In the following table, 16 crystals of space group P-6m2 that contain carbon are compared by their elastic constant C13, elastic constant C11, Debye temperature and elastic constant C44, as calculated with PBEsol in the unnamed plane-wave code.

```
crystal    C13 (GPa)  C11 (GPa)  elastic Debye temperature (K)  C44 (GPa)
ScIn3C3           53      160.4                            260         15
AlRuWC           167      435.8                            442         63
TaNbRuC          172      423.8                            404         68
TaVC2            157      499.4                            535         71
NbRuMoC          186      466.5                            500         86
HfRuWC           168      434.9                            402         95
TiNb2CN2         115      534.4                            729        120
TiTa2CN2         116      568.0                            594        135
Nb2SiC           124      283.7                            471        136
NbAlWC           154      361.3                            509        155
TiV2CN2          115      553.6                            927        171
Nb4MoC2N3        145      561.8                            742        208
Nb2WCN2          161      589.8                            661        214
NbW2CN2          202      707.7                            656        230
CrMoCN           205      649.6                            898        273
WMo2C3           183      676.8                            743        290
```

Of the crystals listed, WMo2C3 has the highest elastic constant C44, at 290 GPa, and ScIn3C3 has the lowest, at 15 GPa. There is a general tendency for the Debye temperature to be higher when the elastic constant C44 is higher. Compared with TaVC2, Nb2SiC has a higher elastic constant C44 (136 GPa versus 71 GPa) but a lower Debye temperature (471 K versus 535 K), contrary to the general pattern. A mean elastic constant C44 of 214 GPa is found for the 4 crystals that contain molybdenum, against 123 GPa for all others in the table.